Values of elastic constant C12, longitudinal speed of sound and mean nearest-neighbour distance for 12 crystals of three elements are given below. They were calculated with UPET at the PET-OMat-S level.

```
crystal       structure  C12 (GPa)  longitudinal speed of sound (km/s)  mean nearest-neighbour distance (Å)
HfTiAg             I4mm      43.03                                4.11                               2.8938
Si4PbC5             I-4      84.98                                8.31                               1.9322
Al2TlP3           I-4m2      29.78                                5.30                               2.4295
Al3CdNi12        P4/mmm     146.11                                5.80                               2.5077
Be3CoO4           I-42m     125.32                                8.91                               1.7094
NiCuTe2           P-3m1      74.66                                3.76                               2.6778
MnCo2Ge         Heusler     165.49                                6.09                               2.4836
HfTiSi            P-62m      85.12                                5.39                               2.6557
Ge3SeS2           P-3m1      27.85                                4.66                               2.7439
NaSrP            P4/nmm       2.34                                4.05                               2.8233
HfPtGe     half-Heusler     121.89                                4.23                               2.6732
K2ReI6            Fm-3m       9.31                                1.84                               3.0396
```

The largest mean nearest-neighbour distance is found for K2ReI6, with 3.0396 Å. The smallest is found for Be3CoO4, with 1.7094 Å. Crystals with a larger mean nearest-neighbour distance mostly have a lower longitudinal speed of sound. Compare HfTiAg with NiCuTe2. The mean nearest-neighbour distance is 2.8938 Å for HfTiAg and 2.6778 Å for NiCuTe2. The longitudinal speed of sound is 4.11 km/s for HfTiAg and 3.76 km/s for NiCuTe2, so HfTiAg has the higher longitudinal speed of sound despite its larger mean nearest-neighbour distance.